## Crystals of space group I4/mmm that contain nitrogen, calculated density, formation energy and mean nearest-neighbour distance

Below are calculated values of the density, formation energy and mean nearest-neighbour distance for 13 crystals of space group I4/mmm that contain nitrogen. The method throughout was SevenNet-l3i5, run in SevenNet.

```
crystal   density (g/cm³)  formation energy (eV/atom)  mean nearest-neighbour distance (Å)
Hf2N2O               7.63                     -2.2666                                2.029
Zr2TiN2O             6.61                     -1.8907                                2.225
Sc4AlN5              4.18                     -1.7413                                2.139
Sc4GaN5              4.71                     -1.5608                                2.172
Sc4InN5              5.11                     -1.4913                                2.249
HfTi2CN2             8.15                     -1.4395                                2.137
Sc2GaN3              5.04                     -1.3016                                2.146
Y2ScGaN4             5.54                     -1.2120                                2.322
Sc3In2N5             5.95                     -1.0474                                2.264
HfAl2CN2             7.39                     -0.9283                                1.972
Ca2ZnN2              3.52                     -0.7405                                2.071
TiSn2N2O             6.63                     -0.6284                                2.168
HfCr2CN2             8.70                     -0.5239                                2.078
```

Of the crystals listed, HfCr2CN2 has the highest formation energy, at -0.5239 eV/atom, whilst Hf2N2O has the lowest, at -2.2666 eV/atom. No obvious pattern links the density of these crystals to their formation energy. Although the density of Zr2TiN2O (6.61 g/cm³) is close to that of TiSn2N2O (6.63 g/cm³), the formation energy is quite different, -1.8907 eV/atom for Zr2TiN2O and -0.6284 eV/atom for TiSn2N2O. In the series Sc4AlN5 -1.7413 eV/atom, Sc4GaN5 -1.5608 eV/atom, Sc4InN5 -1.4913 eV/atom, only one element is swapped for the next one down its group, and the formation energy increases at every step. A caution: some of these crystals exist only on paper, and calculations like these cannot show whether they can be made.